**Table of change in volume per atom, density of states near the Fermi level and distance to the site's neighbours for point defects in crystals that contain tungsten**

This entry lists 9 point defects in crystals that contain tungsten together with their change in volume per atom, density of states near the Fermi level and distance to the site's neighbours, which I obtained from PBE+D3(BJ) calculations in the unnamed code.

```
crystal,crystal structure,defect,change in volume (%),DOS within 0.4 eV of the Fermi level (states/eV per atom),mean distance to neighbours (Å)
WMoTe4,P2_1/m,6.25% P,-1.0,0.32,2.43
VWS4,P-6m2,"Nb-doped, cell of 24 atoms",1.0,0.40,2.44
NbWS4,P-6m2,11.1% Ta,0.1,0.35,2.44
TaW2MoS8,Pmm2,12.5% Nb,0.4,0.28,2.45
ReW3S8,Pmm2,6.25% Cl,2.0,0.14,2.67
NbW2MoSe8,P3m1,"In-doped, cell of 48 atoms",1.7,0.37,2.67
Hf3WSe8,Pmm2,"Br-doped, cell of 24 atoms",0.6,0.50,2.77
TaWSe2S2,P3m1,25% As,-1.6,0.39,2.79
W2Te3Se,Pm,6.25% Nb,0.1,0.30,2.82
```

Knowing the change in volume per atom of a crystal in this table tells me little about its density of states near the Fermi level. For the 4 entries that contain selenium, the mean density of states near the Fermi level comes to 0.39 states/eV per atom, compared with 0.30 states/eV per atom for all others. In this set the density of states near the Fermi level is lowest for ReW3S8 with 6.25% Cl (0.14 states/eV per atom) and highest for Br-doped Hf3WSe8 (0.50 states/eV per atom).